For 10 crystals of space group P3m1, the table lists Young's modulus, elastic constant C11, volume per atom and minimum optical phonon frequency as calculated at the MACE-MPA-0 level in MACE.

| crystal | Young's modulus (GPa) | C11 (GPa) | volume per atom (Å³) | min. optical phonon at Γ (cm⁻¹) |
|---|---|---|---|---|
| MgCd3Se2S2 | 41 | 66.8 | 27.5 | 30.62 |
| GePb3C2 | 45 | 76.1 | 22.7 | 32.74 |
| AlGa2SbAs2N2 | 51 | 87.8 | 17.8 | 30.98 |
| CaZn2Cd3O6 | 59 | 119.2 | 15.6 | 15.93 |
| InB2As2P | 78 | 121.1 | 17.2 | 56.49 |
| Co4Ag5Sn3 | 52 | 164.3 | 16.5 | 32.91 |
| Fe2NiMo2Si4 | 106 | 211.8 | 13.9 | 62.45 |
| Co3Ni4Cu | 220 | 329.5 | 11.1 | 51.48 |
| TiVCrN3 | 283 | 371.0 | 8.8 | 114.09 |
| Zr5NbC3N3 | 402 | 473.3 | 12.4 | 80.99 |

The elastic constant C11 ranges from 66.8 GPa for MgCd3Se2S2 to 473.3 GPa for Zr5NbC3N3. Where the elastic constant C11 is higher, the Young's modulus tends to be higher too. The tendency does not hold for Co4Ag5Sn3 and CaZn2Cd3O6. Although Co4Ag5Sn3 has the higher elastic constant C11, 164.3 GPa compared with 119.2 GPa, its Young's modulus of 52 GPa is lower than the 59 GPa of CaZn2Cd3O6. Among the 3 entries that contain nitrogen, the elastic constant C11 averages 310.7 GPa. The remaining crystals average 155.5 GPa.